# Elastic constant C44, Young's modulus, Poisson's ratio and transverse speed of sound for a set of crystals of space group I-4m2

The elastic constant C44, Young's modulus, Poisson's ratio and transverse speed of sound given here for 20 crystals of space group I-4m2 are calculated values (PBEsol, the unnamed code).

| crystal | C44 (GPa) | Young's modulus (GPa) | Poisson's ratio | transverse speed of sound (km/s) |
|---|---|---|---|---|
| Si4GeC5 | 229.97 | 419.12 | 0.17 | 6.829 |
| VMoC | 121.30 | 333.27 | 0.26 | 4.177 |
| TiMoC | 93.88 | 266.37 | 0.29 | 3.888 |
| ZrHfNb2N4 | 85.23 | 373.58 | 0.29 | 3.873 |
| PdPtGe | 54.65 | 124.27 | 0.39 | 1.875 |
| Zn5Se2S3 | 44.03 | 83.94 | 0.31 | 2.606 |
| GaIn2As2N | 43.46 | 89.06 | 0.31 | 2.392 |
| In2CuPSe2 | 34.38 | 67.06 | 0.33 | 2.156 |
| In3SbP2 | 33.50 | 67.84 | 0.30 | 2.245 |
| In2CuAsS2 | 32.64 | 66.89 | 0.33 | 2.200 |
| AlGa2In2Sb5 | 32.43 | 64.83 | 0.27 | 2.175 |
| Cd5Se2S3 | 24.24 | 45.52 | 0.37 | 1.787 |
| In5Bi2P3 | 23.75 | 54.88 | 0.32 | 1.857 |
| Hg5Se2S3 | 22.80 | 41.36 | 0.38 | 1.386 |
| ZnCd4Te4Se | 21.35 | 42.22 | 0.34 | 1.646 |
| ZrHfS4 | 21.17 | 85.25 | 0.25 | 2.656 |
| Cd3Te2Se | 20.02 | 38.98 | 0.35 | 1.576 |
| LiIn2BiS2 | 17.92 | 34.47 | 0.33 | 1.563 |
| Mg2Cd3Te5 | 17.91 | 35.05 | 0.35 | 1.607 |
| PdSiGe | 5.45 | 30.21 | 0.46 | 1.235 |

Of the crystals in the table, PdSiGe has the highest Poisson's ratio (0.46) and Si4GeC5 the lowest Poisson's ratio (0.17). For most pairs of crystals in the table, the one with the higher transverse speed of sound has the lower Poisson's ratio. Compared with LiIn2BiS2, PdPtGe has a higher transverse speed of sound (1.875 km/s against 1.563 km/s) and nevertheless a higher Poisson's ratio (0.39 against 0.33). Descending the group in the series Zn5Se2S3 0.31, Cd5Se2S3 0.37, Hg5Se2S3 0.38 raises the Poisson's ratio at every step.